Lattice parameter c and Fermi velocity for a set of crystals of the WC type

This file holds lattice parameter c and Fermi velocity for 9 crystals of the WC type. The values come from PBE+D3(BJ) calculations run in VASP 6.6.1.

| crystal | c (Å) | mean Fermi velocity (×10⁵ m/s) |
|---|---|---|
| LuTe | 3.9581 | 3.79 |
| InN | 2.9286 | 3.95 |
| SiC | 2.5520 | 10.79 |
| MoN | 2.8372 | 6.30 |
| InAg | 4.5814 | 11.72 |
| GaN | 2.6702 | 4.90 |
| BiP | 3.7358 | 8.22 |
| GaAg | 4.3856 | 11.61 |
| BP | 2.6027 | 15.30 |

The lattice parameter c does not follow the Fermi velocity in any clear way in these data.